# Table of entropy at 298 K and elastic constant C11 for crystals of space group P6/mmm

Here we look at 16 crystals of space group P6/mmm. The table shows their entropy at 298 K and elastic constant C11. We calculated these values with PET-OMAD-S, using UPET 0.3.1.

| crystal | entropy at 298 K (J/(K·mol of atoms)) | C11 (GPa) |
|---|---|---|
| VB2 | 10.66 | 648.86 |
| Mg3ScB8 | 11.40 | 444.81 |
| MgSc3B8 | 11.45 | 458.58 |
| ScB2 | 11.66 | 472.07 |
| ZrB2 | 12.74 | 512.48 |
| YZr3B8 | 13.09 | 481.80 |
| HfAl3B8 | 13.20 | 495.55 |
| YCo3B2 | 21.97 | 363.41 |
| YRu3B2 | 25.70 | 345.48 |
| InNi | 36.59 | 184.62 |
| CaPd5 | 36.93 | 201.35 |
| YZn5 | 36.94 | 142.15 |
| CaZn5 | 37.48 | 111.29 |
| SrPd5 | 38.43 | 179.13 |
| BaPd5 | 40.25 | 152.42 |
| CaPt5 | 40.31 | 272.84 |

The elastic constant C11 is highest for VB2. Its value is 648.86 GPa. The elastic constant C11 is lowest for CaZn5. Its value is 111.29 GPa. The elastic constant C11 and the entropy at 298 K tend to move in opposite directions. Where the elastic constant C11 is higher, the entropy at 298 K is usually lower. A few crystals may not follow this. The trend has exceptions, and HfAl3B8 and Mg3ScB8 are one example. HfAl3B8 has a higher elastic constant C11 than Mg3ScB8 (495.55 GPa versus 444.81 GPa). Still, the entropy at 298 K of HfAl3B8 is higher (13.20 J/(K·mol of atoms) versus 11.40 J/(K·mol of atoms)). Consider CaPd5 201.35 GPa, SrPd5 179.13 GPa, BaPd5 152.42 GPa. From one crystal to the next, one element is replaced by the next heavier one in its group. Each time, the elastic constant C11 decreases. The table contains 9 crystals that contain boron. For these, the mean elastic constant C11 comes to 469.23 GPa. For all others it comes to 177.69 GPa.